## Table of density, volume per atom and minimum optical phonon frequency for crystals of space group P6_3mc that contain tin

This entry covers 6 crystals of space group P6_3mc that contain tin. Their density, volume per atom and minimum optical phonon frequency come from r2SCAN calculations run in the unnamed code.

| crystal | density (g/cm³) | volume per atom (Å³) | min. optical phonon at Γ (cm⁻¹) |
|---|---|---|---|
| GeSnO4 | 2.9 | 24.44 | -134.8 |
| NaSnP | 3.7 | 25.57 | 36.8 |
| SiSn | 4.5 | 27.20 | 37.5 |
| MgAuSn | 8.5 | 22.27 | 40.7 |
| Ge3Sn | 5.4 | 25.83 | 41.5 |
| SnC | 6.8 | 16.07 | 58.6 |

Looking at the minimum optical phonon frequency, GeSnO4 is at the low end of the table with -134.8 cm⁻¹ and SnC at the high end with 58.6 cm⁻¹. In general, where the minimum optical phonon frequency is higher, the density is higher too, with some exceptions. Ge3Sn and MgAuSn go against this: Ge3Sn has a minimum optical phonon frequency of 41.5 cm⁻¹ and MgAuSn one of 40.7 cm⁻¹, but the density is 5.4 g/cm³ for Ge3Sn and 8.5 g/cm³ for MgAuSn, so that of Ge3Sn is lower. Take MgAuSn and Ge3Sn: their minimum optical phonon frequency hardly differs (40.7 cm⁻¹ versus 41.5 cm⁻¹), yet their density is 8.5 g/cm³ and 5.4 g/cm³. Imaginary phonon frequencies are shown in the table as negative numbers. Such a frequency means this form of the structure is not stable.